A survey of crystals of space group P312: computed lattice parameter a and band gap

Calculations with VASP at the r2SCAN level supply the lattice parameter a and band gap of the 10 crystals of space group P312 assembled in the table. The mean atomic mass requires no calculation, since it is fixed by the formula of each crystal.

\begin{tabular}{lrrr}
\hline
crystal & a (Å) & band gap (eV) & mean atomic mass (u) \\
\hline
SiGeO4 & 5.0775 & 5.00 & 27.5 \\
CdMoSiO6 & 4.9365 & 2.13 & 36.9 \\
SrGeTeO6 & 5.0817 & 3.97 & 42.6 \\
GeSn3O8 & 5.5331 & 2.81 & 46.4 \\
NbPbAsO6 & 5.1847 & 1.56 & 52.3 \\
HfGeO4 & 5.9866 & 5.06 & 52.5 \\
SrGeTeS6 & 6.2740 & 0.42 & 53.4 \\
GaBiTeO6 & 5.1679 & 2.83 & 55.8 \\
SrGeTeSe6 & 6.6443 & 0.00 & 84.6 \\
Hf6CO & 5.5786 & 0.00 & 137.4 \\
\hline
\end{tabular}

Taken together, the entries show the lattice parameter a growing with the mean atomic mass in most cases, so that a higher mean atomic mass mostly goes with a larger lattice parameter a. One pair that goes against it is GaBiTeO6 and GeSn3O8. Although GaBiTeO6 has the higher mean atomic mass, 55.8 u compared with 46.4 u, its lattice parameter a of 5.1679 Å is smaller than the 5.5331 Å of GeSn3O8. Another case runs against the tendency. Although the mean atomic mass of Hf6CO (137.4 u) is higher than that of SrGeTeS6 (53.4 u), its lattice parameter a, at 5.5786 Å, is smaller than the 6.2740 Å found for SrGeTeS6.